This memo covers 14 films with (110) faces. Their minimum direct gap and electron affinity come from PBE+D3 calculations run in GPAW and are given in the table that follows. Before these calculations, all structures had been relaxed with PBEsol.

\begin{tabular}{lrrrr}
\hline
crystal & crystal structure & film & minimum direct gap (eV) & electron affinity (eV) \\
\hline
LiCl(110) & rock salt & 12.6 Å & 5.2 & 1.2 \\
MgO(110) & rock salt & 17.9 Å & 2.2 & 2.4 \\
SnC(110) & zinc blende & 8.9 Å, H-capped & 1.8 & 2.7 \\
InAs(110) & zinc blende & 4.3 Å & 1.6 & 3.5 \\
MgCdSe2(110) & I-42d & 4.2 Å & 2.5 & 3.6 \\
CdTe(110) & zinc blende & 6.9 Å & 1.5 & 3.7 \\
ZnSe(110) & – & 12 Å, Se at the surface & 1.8 & 3.8 \\
MgSiAs2(110) & I-42d & 12.6 Å & 1.0 & 4.3 \\
InCuSe2(110) & I-42d & 8.2 Å & 0.7 & 4.3 \\
AlAs(110) & zinc blende & 18.1 Å & 1.5 & 4.4 \\
ZnSnP2(110) & I-42d & 7.9 Å & 1.1 & 4.5 \\
Cd2SeS(110) & P4/mmm & 5.5 Å & 1.7 & 4.6 \\
CdO(110) & zinc blende & 5.4 Å & 0.8 & 4.7 \\
HgS(110) & zinc blende & 18.7 Å & 0.3 & 5.2 \\
\hline
\end{tabular}

The table shows an inverse tendency between electron affinity and minimum direct gap. A larger electron affinity mostly comes with a smaller minimum direct gap. When Cd2SeS(110) and MgSiAs2(110) are compared, the tendency is reversed: Cd2SeS(110) has the larger electron affinity, 4.6 eV against 4.3 eV, yet its minimum direct gap is larger, 1.7 eV against 1.0 eV. Of the crystals listed, HgS(110) has the largest electron affinity (5.2 eV) and LiCl(110) has the smallest electron affinity (1.2 eV).